**Calculated work function and mean nearest-neighbour distance of films that contain boron**

Here we have calculated the work function and mean nearest-neighbour distance for 13 films that contain boron, using LDA as the method and VASP 6.6.1 as the program, and collected the results in a table.

\begin{tabular}{lrrrr}
\hline
crystal & crystal structure & film & work function (eV) & mean nearest-neighbour distance (Å) \\
\hline
Hf3BC2(110) & – & 10 Å, B at the surface & 4.4 & 2.233 \\
AlRe2B2(110) & Cmmm & 11.7 Å & 5.1 & 2.077 \\
B3SbAs2(100) & Imm2 & 5.2 Å & 5.6 & 2.060 \\
NbWB2(010) & Amm2 & 8.0 Å & 4.7 & 2.051 \\
GaBP2(11-20) & R3m & 5.2 Å & 5.3 & 1.994 \\
ZrB2(11-20) & – & 9 Å, Zr at the surface & 4.2 & 1.993 \\
Zr2TiB6(11-20) & – & 9 Å, Ti at the surface & 4.8 & 1.974 \\
Fe2CoNiB2(110) & Fmm2 & 3.5 Å & 4.9 & 1.950 \\
MgTiB4(11-20) & P6/mmm & 7.5 Å & 4.7 & 1.900 \\
YB4(100) & P4/mbm & 7.0 Å & 3.9 & 1.839 \\
LaNiBN(100) & P4/nmm & 3.7 Å & 3.0 & 1.812 \\
LuNi2B2C(100) & I4/mmm & 5.1 Å & 4.5 & 1.799 \\
B2PN(11-20) & R3m & 4.3 Å & 5.7 & 1.600 \\
\hline
\end{tabular}

If we compare the work function with the mean nearest-neighbour distance, no clear pattern appears in these data.